The table lists the band gap and effective hole mass of 8 crystals of space group Cm, as calculated with PBE+D3 in CP2K. All calculations were performed on structures previously relaxed with PBE+D3(BJ). Unlike the other columns, the mean atomic mass follows directly from the formula.

```
crystal       band gap (eV)  hole mass (mₑ)  mean atomic mass (u)
In6Se5S                 0.3             0.1                 92.99
Ga5In3TeSe7             0.4             0.2                 85.84
Ga3InSe4                0.5             0.2                 79.98
Ga2In4Se3S3             1.1             0.4                 77.65
Ga8Te3Se3S2             0.6             0.2                 77.60
SnSeS                   0.7             0.6                 76.58
AlGaIn4Se3S3            1.3             0.4                 74.09
Al2In4Se3S3             1.3             1.0                 70.53
```

Of all entries, Al2In4Se3S3 has the largest effective hole mass, at 1.0 mₑ, while In6Se5S has the smallest, at 0.1 mₑ. A tendency is seen for the mean atomic mass to fall as the effective hole mass rises: a larger effective hole mass mostly goes with a lower mean atomic mass. This tendency is not followed by Ga2In4Se3S3 and Ga8Te3Se3S2. Although Ga2In4Se3S3 has the larger effective hole mass (0.4 mₑ, compared with 0.2 mₑ for Ga8Te3Se3S2), its mean atomic mass of 77.65 u is higher than the 77.60 u of Ga8Te3Se3S2. A mean effective hole mass of 0.3 mₑ is found for the 5 crystals that contain gallium, compared with 0.6 mₑ for the rest.

Whether every one of these crystals can be made cannot be determined from such calculations. Some are known only on paper.